Computed minimum optical phonon frequency, density and mean nearest-neighbour distance for a set of crystals that contain arsenic

We calculated the minimum optical phonon frequency, density and mean nearest-neighbour distance of 14 crystals that contain arsenic with rVV10 in the unnamed plane-wave code. The results are collected in the table below.

| crystal | structure | min. optical phonon at Γ (cm⁻¹) | density (g/cm³) | mean nearest-neighbour distance (Å) |
|---|---|---|---|---|
| Sb2As2S3 | R-3m | −84 | 4.773 | 2.706 |
| MoAsBr | P-6m2 | 22 | 6.618 | 2.660 |
| SnAsBr | P3m1 | 22 | 5.167 | 2.845 |
| InPbAsI2 | P-6m2 | −103 | 5.114 | 3.015 |
| B3AsN2 | P6_3/mmc | −413 | 2.995 | 1.677 |
| Sb3As | Cm | 34 | 5.862 | 2.780 |
| LuPbAsI2 | P-6m2 | −65 | 5.410 | 3.067 |
| AsTeS2 | P1 | 41 | 3.884 | 2.360 |
| AsP3 | Cm | 108 | 3.244 | 2.294 |
| GaB3As2N2 | Pmm2 | −257 | 3.955 | 1.644 |
| Al2B2AsN3 | P-6m2 | −448 | 2.437 | 1.910 |
| BAs | Fmm2 | 133 | 3.675 | 1.960 |
| As2S3 | C2/m | 57 | 3.661 | 2.388 |
| YPbAsI2 | P-6m2 | −80 | 4.646 | 3.095 |

When the crystals are compared by density, those with a higher density mostly also have a larger mean nearest-neighbour distance. The tendency does not hold for MoAsBr and YPbAsI2. For MoAsBr, the density is 6.618 g/cm³ and the mean nearest-neighbour distance is 2.660 Å. For YPbAsI2, they are 4.646 g/cm³ and 3.095 Å. So MoAsBr has the higher density but the smaller mean nearest-neighbour distance. A further exception is GaB3As2N2 compared with AsP3. The density of GaB3As2N2 is higher (3.955 g/cm³ versus 3.244 g/cm³), while its mean nearest-neighbour distance is smaller (1.644 Å versus 2.294 Å). The mean density is 3.129 g/cm³ for the 3 crystals that contain nitrogen and 4.732 g/cm³ for the crystals that do not. When a phonon frequency in the table is negative, read it as imaginary. A structure with imaginary frequencies is not stable in the form in which it was computed.